Band gaps of crystals that contain calcium

Take 9 crystals that contain calcium. Their band gaps were worked out with PBEsol+D3(BJ) in GPAW 26.7.0, and that is what the table shows. All crystal structures had been relaxed with PBEsol before these calculations were run. Keep in mind that the mean atomic mass is fixed by the formula and isn't calculated. Keep in mind that the calculations say nothing about whether each crystal can be made, and some of these exist only on paper.

| crystal | structure | band gap (eV) | mean atomic mass (u) |
|---|---|---|---|
| Ca2Au2Pb | P4/mbm | 0.00 | 136.26 |
| CaMg2 | P6_3/mmc | 0.00 | 29.56 |
| SrCaMg4 | P6_3mc | 0.00 | 37.49 |
| Ca3Ag3AsP2 | P-62m | 0.00 | 64.52 |
| BaCaPI | Pmm2 | 0.50 | 83.82 |
| BaCaAsI | Pmm2 | 0.52 | 94.81 |
| CaMg2Bi2 | P-3m1 | 0.58 | 101.33 |
| CaZn2P2 | P-3m1 | 0.73 | 46.56 |
| CaSeO4 | I4_1/a | 3.45 | 30.51 |

As far as this table goes, the mean atomic mass and the band gap have no clear connection.